Crystals of space group Fm-3m that contain oxygen: calculated elastic constant C12, formation energy and lattice parameter a

Listed are 14 crystals of space group Fm-3m that contain oxygen with their elastic constant C12, formation energy and lattice parameter a, as calculated by SevenNet-0 in SevenNet.

```
crystal    C12 (GPa)  formation energy (eV/atom)  a (Å)
CaTi2SnO6        110                       -2.67  7.841
Ti2SnPbO6        116                       -2.27  7.922
TiRuPb2O6        129                       -1.64  7.958
Na2NbSbO6         70                       -2.00  7.974
Ba2TaAlO6        124                       -3.03  8.060
Sr2TiPbO6         75                       -2.40  8.207
BaSrHf2O6         87                       -3.41  8.344
Ba2NaRuO6         53                       -1.85  8.360
BaCaZr2O6         82                       -3.18  8.421
Sr2HfPbO6         73                       -2.52  8.422
Ba2TlReO6         27                       -1.99  8.893
Ca6TiO8           63                       -3.04  9.507
Ca6SnO8           60                       -2.76  9.610
Ca6ZrO8           62                       -3.07  9.636
```

On the whole, the elastic constant C12 is lower where the lattice parameter a is larger, although the tendency is not strict. The tendency does not hold for BaSrHf2O6 compared with Na2NbSbO6. With lattice parameter a values of 8.344 Å and 7.974 Å, their elastic constants C12 are 87 GPa and 70 GPa, so the elastic constant C12 of BaSrHf2O6 is higher. A mean elastic constant C12 of 99 GPa is obtained for the 5 crystals that contain titanium, compared with 71 GPa for the rest. For Ti2SnPbO6 (7.922 Å) and Na2NbSbO6 (7.974 Å), the lattice parameter a is nearly the same, whereas the elastic constant C12 is 116 GPa for the former and 70 GPa for the latter.